Using w2dynamics and PBEsol+DMFT, we calculated the maximum lasting d-shell moment and Sommerfeld coefficient for 17 crystals of space group P3m1 that contain carbon, and the table shows the results. The crystal structures were relaxed beforehand with r2SCAN, a different method from the one used for these values. The DMFT results are for the paramagnetic state at 600 K.

| crystal | max. lasting moment of a d shell (μB) | Sommerfeld coefficient γ (mJ/(K²·mol of atoms)) |
|---|---|---|
| HfTaNb2C2 | 0.07 | 1.65 |
| Ta2Nb2CN3 | 0.12 | 1.29 |
| TiMoSiC3 | 0.19 | 1.21 |
| ZrNbWC3 | 0.00 | 0.87 |
| NbWSi2C4 | 0.06 | 0.79 |
| Nb2Mo2CN3 | 0.07 | 0.72 |
| ZrMo3CN3 | 0.10 | 0.98 |
| TaNbWC3 | 0.00 | 0.99 |
| TiWSiC3 | 0.09 | 1.19 |
| TiTaNb2C2 | 0.10 | 1.83 |
| Nb2W2CN3 | 0.08 | 0.66 |
| TiNbWC3 | 0.06 | 0.89 |
| MoSi2C3 | 0.16 | 0.58 |
| VWSi2C4 | 0.08 | 0.81 |
| MoSi3C4 | 0.15 | 0.40 |
| WMoSi2C4 | 0.20 | 1.01 |
| HfNbWC3 | 0.04 | 0.84 |

No crystal in the table exceeds the Sommerfeld coefficient of TiTaNb2C2, at 1.83 mJ/(K²·mol of atoms), and none falls below that of MoSi3C4, at 0.40 mJ/(K²·mol of atoms). In this table, Sommerfeld coefficient and maximum lasting d-shell moment show no clear connection.

The series TiNbWC3 0.89 mJ/(K²·mol of atoms), ZrNbWC3 0.87 mJ/(K²·mol of atoms), HfNbWC3 0.84 mJ/(K²·mol of atoms) changes just one element, moving down a group, and the Sommerfeld coefficient decreases at every step. Take ZrMo3CN3 and TaNbWC3. Their Sommerfeld coefficients are almost equal, at 0.98 mJ/(K²·mol of atoms) and 0.99 mJ/(K²·mol of atoms), while their maximum lasting d-shell moments, at 0.10 μB and 0.00 μB, are clearly different.